Table of maximum shift of a host atom and maximum atomic spin moment for point defects in crystals that contain silicon

Below are the maximum shift of a host atom and maximum atomic spin moment of 7 point defects in crystals that contain silicon. They were calculated with PBE. The program was the unnamed code.

| crystal | crystal structure | defect | max. shift of a host atom (Å) | max. spin moment of an atom (μB) |
|---|---|---|---|---|
| V2CoNiSi2 | P-4m2 | Co interstitial, cell of 25 atoms | 0.091 | 0.983 |
| SiGe11 | Cm | Ge vacancy (site 2 of 11), cell of 23 atoms | 0.360 | 0.013 |
| SiO2 | Pna2_1 | Cu interstitial, cell of 25 atoms | 0.140 | 0.198 |
| HfCoNiSi2 | I-4m2 | Si-on-Ni antisite, cell of 25 atoms | 0.115 | 0.564 |
| ScInSi2O7 | C2 | Sc interstitial, cell of 34 atoms | 0.837 | 0.254 |
| Si2N2O | Cmc2_1 | N vacancy, cell of 39 atoms | 0.289 | 0.060 |
| GdPdRuSi2 | I-4m2 | Si-on-Pd antisite, cell of 25 atoms | 0.055 | 6.968 |

As a rule, a larger maximum atomic spin moment goes with a smaller maximum shift of a host atom in this table. The Sc interstitial in ScInSi2O7 and the N vacancy in Si2N2O go against this tendency. The maximum atomic spin moment of the Sc interstitial in ScInSi2O7 is larger, at 0.254 μB against 0.060 μB. Yet its maximum shift of a host atom is larger, at 0.837 Å against 0.289 Å.